Formation energy, mean nearest-neighbour distance and density of crystals that contain phosphorus

The table below holds the formation energy, mean nearest-neighbour distance and density for 8 crystals that contain phosphorus. All values are computed with PBEsol in the unnamed plane-wave code.

| crystal | formation energy (eV/atom) | mean nearest-neighbour distance (Å) | density (g/cm³) |
|---|---|---|---|
| Sc2BiP (P6_3/mmc) | -1.1485 | 2.702 | 6.3 |
| Cs2HgPBr6 (P4/mmm) | -1.0705 | 2.866 | 5.1 |
| TaNbP2 (Cm) | -1.0697 | 2.515 | 9.0 |
| NbPSe (Immm) | -0.8208 | 2.507 | 6.6 |
| Ga10SbAs2P7 (Pm) | -0.3282 | 2.372 | 4.6 |
| Ga6Sb4AsP (Cm) | -0.1770 | 2.478 | 5.4 |
| NaCd4P3 (R-3m) | -0.1498 | 2.637 | 5.3 |
| Al3GaP2N2 (I4/mmm) | -0.1358 | 2.290 | 3.9 |

I see a tendency for crystals with a larger mean nearest-neighbour distance to have a lower formation energy, with some exceptions. NaCd4P3 has a larger mean nearest-neighbour distance than NbPSe (2.637 Å against 2.507 Å), yet its formation energy is higher (-0.1498 eV/atom against -0.8208 eV/atom). The mean nearest-neighbour distance ranges from 2.290 Å for Al3GaP2N2 up to 2.866 Å for Cs2HgPBr6.